Computed c-axis lattice thermal conductivity at 300 K, elastic constant C33 and transverse speed of sound across crystals of space group P-4m2

Below are 11 crystals of space group P-4m2 with their c-axis lattice thermal conductivity at 300 K, elastic constant C33 and transverse speed of sound, each calculated in UPET 0.3.1 using PET-OMat-S.

```
crystal    c-axis lattice thermal conductivity at 300 K (W/(m K))  C33 (GPa)  transverse speed of sound (km/s)
ScAl5N6                                                        51      271.4                             5.427
Si7Ge                                                          42      142.1                             4.674
B2SbP                                                         134      220.4                             4.539
ScAlGa2N4                                                      34      236.8                             4.120
Al3AsP2                                                        27      116.6                             3.982
ScGa5N6                                                        46      240.7                             3.879
ZnBeS2                                                         18      125.1                             3.687
GaAlAs2                                                        32       99.3                             3.027
InAlSb2                                                        12       61.2                             2.154
Cd2TeSe                                                         4       50.2                             1.618
HgCdTe2                                                         1       43.4                             1.452
```

A higher c-axis lattice thermal conductivity at 300 K mostly goes with a higher transverse speed of sound. Exceptions exist, among them ScGa5N6 and ScAlGa2N4. The c-axis lattice thermal conductivity at 300 K of ScGa5N6 is higher (46 W/(m K) versus 34 W/(m K)), while its transverse speed of sound is lower (3.879 km/s versus 4.120 km/s).